Band gap and volume per atom across crystals that contain magnesium

Take 16 crystals that contain magnesium. Their band gap and volume per atom were worked out with PBE in VASP, and that is what the table shows.

```
crystal	band gap (eV)	volume per atom (Å³)
Mg2ZnCdO4 (I4/mmm)	0.534	10.97
Mg4GaNi5 (P4/m)	0.000	13.83
MgHfO3 (R3m)	1.896	14.13
Mg2Cu4SiSn (P-6m2)	0.000	15.71
MgW (Cmmm)	0.000	17.11
MgVAsP (P-6m2)	0.000	17.14
MgCr4S8 (R3m)	0.000	18.31
Mg2SeS (P4/mmm)	2.119	19.35
MgMnSe2 (P-3m1)	0.325	20.66
MgZr3 (Cu3Au type)	0.000	22.42
Mg2CdAsCl3 (P4/mmm)	0.000	22.87
MgCuPI (Pmm2)	0.000	26.46
MgZnCd2Se4 (I-4)	1.116	27.39
Mg5Cd5Se8S2 (Cm)	1.235	27.52
MgCd2SnS4 (Pmm2)	1.186	29.22
MgSnTe2 (P4/mmm)	0.000	30.02
```

Sorting by band gap leaves the volumes per atom scattered, so for this set there is no clear link between them. If you run down the column, MgSnTe2 has the largest volume per atom at 30.02 Å³, and Mg2ZnCdO4 has the smallest at 10.97 Å³.

The band gaps from PBE are usually on the small side compared with measured ones.